Films with (110) faces: calculated band gap, ionisation energy and electron affinity

For 15 films with (110) faces, we calculated the band gap, ionisation energy and electron affinity with HSE06, using VASP, and collect the results in the following table. The geometries entering these calculations come from a prior relaxation with PBEsol.

<table>
<tr><th>crystal</th><th>crystal structure</th><th>film</th><th>band gap (eV)</th><th>ionisation energy (eV)</th><th>electron affinity (eV)</th></tr>
<tr><td>YAl2N3(110)</td><td>Cmc2_1</td><td>10.0 Å</td><td>2.93</td><td>4.446</td><td>1.52</td></tr>
<tr><td>Ca2ZnN2(110)</td><td>I4/mmm</td><td>10.0 Å</td><td>1.87</td><td>4.142</td><td>2.27</td></tr>
<tr><td>AlAs(110)</td><td>zinc blende</td><td>10.0 Å</td><td>1.39</td><td>5.813</td><td>4.42</td></tr>
<tr><td>LiH(110)</td><td>rock salt</td><td>18.3 Å</td><td>3.95</td><td>5.016</td><td>1.07</td></tr>
<tr><td>Si3Ge2(110)</td><td>C2/m</td><td>7.7 Å, H-capped</td><td>2.19</td><td>5.278</td><td>3.09</td></tr>
<tr><td>HgTe(110)</td><td>zinc blende</td><td>13.8 Å</td><td>0.87</td><td>5.224</td><td>4.35</td></tr>
<tr><td>GaSb(110)</td><td>zinc blende</td><td>10.8 Å</td><td>1.07</td><td>4.869</td><td>3.80</td></tr>
<tr><td>Pb4TeSe2S(110)</td><td>P4mm</td><td>6.1 Å</td><td>1.62</td><td>4.639</td><td>3.01</td></tr>
<tr><td>ScPdSb(110)</td><td>half-Heusler</td><td>4.4 Å</td><td>0.87</td><td>4.127</td><td>3.25</td></tr>
<tr><td>NaBr(110)</td><td>rock salt</td><td>10.5 Å</td><td>4.81</td><td>6.759</td><td>1.95</td></tr>
<tr><td>CdTe(110)</td><td>zinc blende</td><td>7.0 Å</td><td>2.33</td><td>5.711</td><td>3.38</td></tr>
<tr><td>ZrPtGe(110)</td><td>half-Heusler</td><td>10.8 Å</td><td>0.44</td><td>4.171</td><td>3.73</td></tr>
<tr><td>InAs(110)</td><td>–</td><td>13 Å, As at the surface</td><td>1.21</td><td>5.234</td><td>4.02</td></tr>
<tr><td>Pb2SeS(110)</td><td>P4mm</td><td>9.2 Å</td><td>1.34</td><td>4.746</td><td>3.40</td></tr>
<tr><td>ZnCdTe2(110)</td><td>I-42d</td><td>6.7 Å</td><td>2.31</td><td>5.719</td><td>3.41</td></tr>
</table>

In most cases, a larger electron affinity goes together with a smaller band gap. The trend does not hold for AlAs(110) and ScPdSb(110). Although AlAs(110) has the larger electron affinity of the two (4.42 eV against 3.25 eV), its band gap is larger than that of ScPdSb(110) (1.39 eV against 0.87 eV).

CdTe(110) and Ca2ZnN2(110) are likewise an exception, since CdTe(110) has the larger electron affinity, 3.38 eV compared with 2.27 eV, but a band gap that is larger: 2.33 eV compared with 1.87 eV. The band gap is largest for NaBr(110) (4.81 eV) and smallest for ZrPtGe(110) (0.44 eV).